We calculated the transverse speed of sound and shear modulus for 18 crystals of 5 elements with MACE-MPA-0 in MACE, and the results are listed below.

```
crystal,structure,transverse speed of sound (km/s),shear modulus (GPa)
Cs2Y2Hg2SeS5,Amm2,1.7,14.43
ZrSiGeSnO8,P1,2.0,11.57
AlGa2Sb3As4P2,Cm,2.0,21.02
CdCuAgSiS4,I-4,2.1,19.76
Zn2Be3CdTe3Se3,P31m,2.4,28.52
Li2ZnSiSe2S2,C2,2.4,19.32
Ni2PtRuSi2Ge2,P1,2.5,58.15
Al5Ni2CuPtIr,Cm,2.8,64.25
BaZrAl4Si3Ge,Pm,2.9,33.38
Ba4BiSb2AsO12,I4/mmm,3.0,60.17
SiGe3C2S2O2,P1,3.0,31.22
Mg2ZrHf2TiO10,Cm,3.3,60.11
KBaNbPbO6,F-43m,3.4,72.97
Ti3Al3CoIr2Ru3,Imm2,3.5,115.60
Li4Ge3SnN4O4,P1,3.5,51.44
Na4MgZnSi2O8,P1,3.5,35.30
Al2GaBP3N,Amm2,3.6,41.15
ZrSi4GeSn2O16,Fmmm,4.7,114.93
```

Crystals with a higher shear modulus mostly have a higher transverse speed of sound as well. The trend is not followed by Al5Ni2CuPtIr and Na4MgZnSi2O8. The shear modulus of Al5Ni2CuPtIr is higher (64.25 GPa, against 35.30 GPa for Na4MgZnSi2O8), while the transverse speed of sound of Al5Ni2CuPtIr, at 2.8 km/s, is lower than the 3.5 km/s of Na4MgZnSi2O8. Likewise, Ba4BiSb2AsO12 has a higher shear modulus than Al2GaBP3N (60.17 GPa and 41.15 GPa), and still its transverse speed of sound (3.0 km/s) is lower than that of Al2GaBP3N (3.6 km/s). Averaged over the 4 crystals that contain sulfur, the shear modulus is 21.18 GPa. Over all the others, it is 54.90 GPa.